## Results for crystals of space group I-42d: formation energy, elastic constant C13 and Debye temperature

Here are the formation energy, elastic constant C13 and Debye temperature I got for 14 crystals of space group I-42d. All values were calculated in MACE with MACE-MPA-0.

```
crystal  formation energy (eV/atom)  C13 (GPa)  elastic Debye temperature (K)
MgTiN2                       -1.287        125                         602.97
MgGeN2                       -0.616        124                         620.29
TiCdN2                       -0.702        120                         403.74
Zn2GeO4                      -1.703         99                         398.13
Si2GeC                        0.200         97                         428.60
Al2CS                        -0.610         96                         617.36
Al2TeC                       -0.161         69                         391.40
Cd2GeO4                      -1.496         63                         206.90
CuSnP2                       -0.030         52                         266.20
CdZnS2                       -0.725         50                         271.11
ZnSnAs2                      -0.199         49                         243.22
Ga2SiS                       -0.252         47                         319.30
NaGaSe2                      -0.873         25                         163.87
InSn3                         0.030         24                         118.79
```

There was a general tendency for a higher elastic constant C13 to go with a higher Debye temperature. This did not hold for Cd2GeO4 compared with Ga2SiS. With a higher elastic constant C13 of 63 GPa against 47 GPa, Cd2GeO4 still had a lower Debye temperature, 206.90 K against 319.30 K. The lowest elastic constant C13 belonged to InSn3 (24 GPa) and the highest elastic constant C13 to MgTiN2 (125 GPa).